We calculated the ionisation energy, electron affinity and minimum direct gap of 18 films with (11-20) faces that contain phosphorus with PBE. The calculations used GPAW 26.7.0. The table gives the results. We used structures relaxed with PBEsol.

```
crystal             crystal structure                   film  ionisation energy (eV)  electron affinity (eV)  minimum direct gap (eV)
ZnGaPS(11-20)                     R3m                  5.7 Å                     5.7                    4.48                     1.28
Al2GaP3(11-20)                   P3m1                  7.7 Å                     5.7                    4.33                     1.53
Cd2PI(11-20)                     P3m1                  4.3 Å                     5.6                    3.18                     2.70
AlInP2(11-20)                    P3m1                  8.0 Å                     5.5                    3.70                     1.96
GaP(11-20)                   wurtzite                  7.7 Å                     5.5                    3.69                     1.97
Ga2AsP(11-20)                     R3m                  3.9 Å                     5.4                    3.67                     1.93
AlGa2As2P(11-20)                 P3m1                  7.9 Å                     5.2                    4.12                     1.47
InBP2(11-20)                      R3m                  3.6 Å                     5.2                    3.98                     1.25
Ga2SbP(11-20)                    P3m1                  4.1 Å                     5.2                    3.60                     1.61
CdGeAsP(11-20)                    R3m                  8.2 Å                     5.1                    4.59                     0.63
Al4Ga2Sb3P3(11-20)                  –  9 Å, P at the surface                     5.0                    4.36                     0.67
AlGa2SbP2(11-20)                 P3m1                  8.0 Å                     5.0                    4.12                     1.23
Ga2In2Sb3P(11-20)                   –  9 Å, P at the surface                     5.0                    3.87                     1.10
GaInSbP(11-20)                   P3m1                  6.3 Å                     4.9                    4.60                     0.67
GaTlAsP(11-20)                   P3m1                 10.2 Å                     4.8                    4.20                     0.65
AlIn2Sb2P(11-20)                 P3m1                  8.7 Å                     4.8                    3.95                     1.16
Mg3P2(11-20)                    P-3m1                  8.3 Å                     4.3                    3.39                     0.95
RbTiPBr2(11-20)                 P-6m2                  8.4 Å                     4.2                    4.00                     0.16
```

In most cases, a higher ionisation energy goes with a larger minimum direct gap. Compare CdGeAsP(11-20) with AlIn2Sb2P(11-20). The ionisation energy of CdGeAsP(11-20) is higher, at 5.1 eV against 4.8 eV. But its minimum direct gap is smaller, at 0.63 eV against 1.16 eV. Cd2PI(11-20) has the largest minimum direct gap, 2.70 eV. RbTiPBr2(11-20) has the smallest minimum direct gap, 0.16 eV.